Here we look at 10 films with (11-20) faces. For each one, the table gives the band gap, surface energy, ionisation energy and mean nearest-neighbour distance, calculated with r2SCAN using VASP.

```
crystal             crystal structure    film  band gap (eV)  surface energy (J/m²)  ionisation energy (eV)  mean nearest-neighbour distance (Å)
AlGeP(11-20)                     P3m1   9.8 Å            0.6                   1.08                   5.235                                2.357
GaIn4As5(11-20)                   R3m   6.4 Å            0.7                   0.61                   5.166                                2.575
Ge3Sn2Te4Se(11-20)                R3m   8.5 Å            0.8                   0.24                   4.836                                2.758
CdPb4Te4S(11-20)                  R3m   4.4 Å            1.5                   0.17                   5.037                                2.887
SrZn2P2(11-20)                  P-3m1   8.1 Å            1.6                   0.74                   4.001                                2.507
Al2SbAs(11-20)                   P3m1   8.4 Å            1.7                   0.59                   5.388                                2.484
HgCdTe2(11-20)                   P3m1   4.6 Å            2.2                   0.16                   5.594                                2.753
Cd2PI(11-20)                     P3m1   4.3 Å            2.5                   0.22                   5.820                                2.554
ScInO3(11-20)                    P3m1  11.8 Å            2.6                   1.39                   5.351                                2.080
Zn2TeSe(11-20)                    R3m   4.1 Å            2.9                   0.26                   5.841                                2.430
```

Crystals with a larger mean nearest-neighbour distance mostly have a lower surface energy. GaIn4As5(11-20) and Zn2TeSe(11-20) go against this. With 2.575 Å, GaIn4As5(11-20) has the larger mean nearest-neighbour distance (for Zn2TeSe(11-20) it is 2.430 Å), but the surface energy of GaIn4As5(11-20), 0.61 J/m², is higher than that of Zn2TeSe(11-20), 0.26 J/m². Of all the crystals in the table, CdPb4Te4S(11-20) has the largest mean nearest-neighbour distance, 2.887 Å, and ScInO3(11-20) has the smallest, 2.080 Å.